## Maximum shift of a host atom and defect formation energy across silicon vacancies

Computed with MACE-MPA-0+D3(BJ) (MACE): maximum shift of a host atom and defect formation energy for 17 silicon vacancies.

| crystal | crystal structure | defect | max. shift of a host atom (Å) | defect formation energy (eV) |
|---|---|---|---|---|
| SiSe2 | Ibam | Si vacancy, +1.5% biaxial strain in the (100) plane, cell of 35 atoms | 0.503 | 1.7 |
| Si3H | – | Si vacancy (site 2 of 3), sheet, cell of 31 atoms | 1.740 | 2.1 |
| SrCaSi | Pnma | Si vacancy, cell of 23 atoms | 0.169 | 2.4 |
| HfPtSi | half-Heusler | Si vacancy, cell of 23 atoms | 0.040 | 3.4 |
| Si2SnC3 | P3m1 | Si vacancy (site 2 of 2), cell of 23 atoms | 0.186 | 5.6 |
| Si4SnC5 | P3m1 | Si vacancy (site 2 of 4), cell of 29 atoms | 0.298 | 5.8 |
| SiC | P6_3mc | Si vacancy (site 1 of 2), +1.2% biaxial strain in the (0001) plane, cell of 31 atoms | 0.162 | 6.4 |
| SiO2 | I-42d | Si vacancy, cell of 23 atoms | 0.361 | 7.0 |
| Si2GeN4 | Cc | Si vacancy (site 2 of 2), cell of 27 atoms | 0.754 | 9.3 |
| ZnSiO3 | R32 | Si vacancy, cell of 39 atoms | 0.318 | 11.0 |
| Si3Ge3N8 | P-6 | Si vacancy, cell of 41 atoms | 0.221 | 11.5 |
| Si5GeN8 | Pm | Si vacancy (site 3 of 5), cell of 27 atoms | 0.172 | 11.9 |
| ZrHfSi2O8 | Pm | Si vacancy (site 2 of 2), cell of 23 atoms | 0.695 | 12.9 |
| Si3GeO8 | Pmmm | Si vacancy (site 2 of 3), cell of 35 atoms | 0.118 | 13.9 |
| Si5P6O25 | R-3 | Si vacancy (site 3 of 3), cell of 35 atoms | 0.274 | 14.5 |
| Th2SiGeO8 | I-4m2 | Si vacancy, cell of 47 atoms | 0.221 | 14.7 |
| HfSi2SnO8 | I-4m2 | Si vacancy (site 1 of 2), cell of 35 atoms | 0.072 | 14.8 |

I see no consistent link between the defect formation energy and the maximum shift of a host atom in these data. The Si vacancy in Si3H has the largest maximum shift of a host atom (1.740 Å), the Si vacancy in HfPtSi the smallest (0.040 Å). All defects are in the neutral state, with energies referenced to the pure elements as the source and sink of atoms.